**Properties of crystals that contain cobalt: product of resistivity and mean free path, degree of spin polarisation near the Fermi level, mean nearest-neighbour distance and Drude plasma energy**

Listed here are 6 crystals that contain cobalt with their product of resistivity and mean free path, degree of spin polarisation near the Fermi level, mean nearest-neighbour distance and Drude plasma energy. The values were calculated with PBE, using VASP.

```json
[
  {"crystal": "MnGaCo2 (Heusler)", "resistivity × mean free path (×10⁻¹⁶ Ω m²)": 24.2, "degree of spin polarisation (%)": 67.9, "mean nearest-neighbour distance (Å)": 2.475, "Drude plasma energy (eV)": 2.18},
  {"crystal": "MgCo3C (Pm-3m)", "resistivity × mean free path (×10⁻¹⁶ Ω m²)": 16.3, "degree of spin polarisation (%)": 56.6, "mean nearest-neighbour distance (Å)": 2.042, "Drude plasma energy (eV)": 2.75},
  {"crystal": "CoNiSiGe (P4mm)", "resistivity × mean free path (×10⁻¹⁶ Ω m²)": 10.7, "degree of spin polarisation (%)": 34.0, "mean nearest-neighbour distance (Å)": 2.439, "Drude plasma energy (eV)": 4.80},
  {"crystal": "CoCu2Ag (Pmmm)", "resistivity × mean free path (×10⁻¹⁶ Ω m²)": 9.9, "degree of spin polarisation (%)": 67.0, "mean nearest-neighbour distance (Å)": 2.565, "Drude plasma energy (eV)": 5.72},
  {"crystal": "Co2NiAg (P4/mmm)", "resistivity × mean free path (×10⁻¹⁶ Ω m²)": 6.6, "degree of spin polarisation (%)": 78.6, "mean nearest-neighbour distance (Å)": 2.569, "Drude plasma energy (eV)": 6.18},
  {"crystal": "Co2PtRh (Cmmm)", "resistivity × mean free path (×10⁻¹⁶ Ω m²)": 5.5, "degree of spin polarisation (%)": 45.4, "mean nearest-neighbour distance (Å)": 2.635, "Drude plasma energy (eV)": 6.50}
]
```

A larger mean nearest-neighbour distance generally goes with a higher Drude plasma energy in this table, with some exceptions. One exception is MnGaCo2: its mean nearest-neighbour distance of 2.475 Å is larger than the 2.042 Å of MgCo3C, but its Drude plasma energy, 2.18 eV, is lower than that of MgCo3C, 2.75 eV. At one end of the range stands Co2PtRh, with a mean nearest-neighbour distance of 2.635 Å. At the other stands MgCo3C, with 2.042 Å.